# Iron-doped crystals that contain silicon, gap between filled and empty levels and maximum atomic spin moment

This entry lists 11 iron-doped crystals that contain silicon together with their gap between filled and empty levels and maximum atomic spin moment, which I obtained from PBEsol calculations in the unnamed plane-wave code.

| crystal | crystal structure | defect | gap between filled and empty levels (eV) | max. spin moment of an atom (μB) |
|---|---|---|---|---|
| Ni2SiO4 | spinel | Fe-doped, cell of 28 atoms | 0.00 | 3.60 |
| Cu2SiS3 | Cc | Fe-doped, cell of 36 atoms | 0.00 | 2.93 |
| CdSiP2 | I-42d | Fe-doped, cell of 40 atoms | 0.03 | 2.89 |
| SiO2 | I-42d | Fe-doped, cell of 24 atoms | 0.75 | 2.87 |
| Y2Si2O7 | C2/m | Fe-doped, cell of 33 atoms | 0.32 | 2.83 |
| Si2GeSnO8 | C2 | Fe-doped, cell of 48 atoms | 0.73 | 2.74 |
| HfSiO4 | P2_1 | Fe-doped, cell of 24 atoms | 1.21 | 2.67 |
| Al2SiGeO7 | Cm | Fe-doped, cell of 44 atoms | 0.62 | 2.66 |
| BaSi2 | Pnma | Fe-doped, cell of 48 atoms | 0.23 | 2.59 |
| Si3Ge4Sn | I2_12_12_1 | Fe-doped, cell of 32 atoms | 0.00 | 1.85 |
| ZnSiO3 | R-3 | Fe-doped, cell of 40 atoms | 0.17 | 1.59 |

For the 7 entries that contain oxygen, the mean gap between filled and empty levels comes to 0.54 eV, compared with 0.07 eV for all others. There is no clear tendency linking the maximum atomic spin moment to the gap between filled and empty levels among these crystals.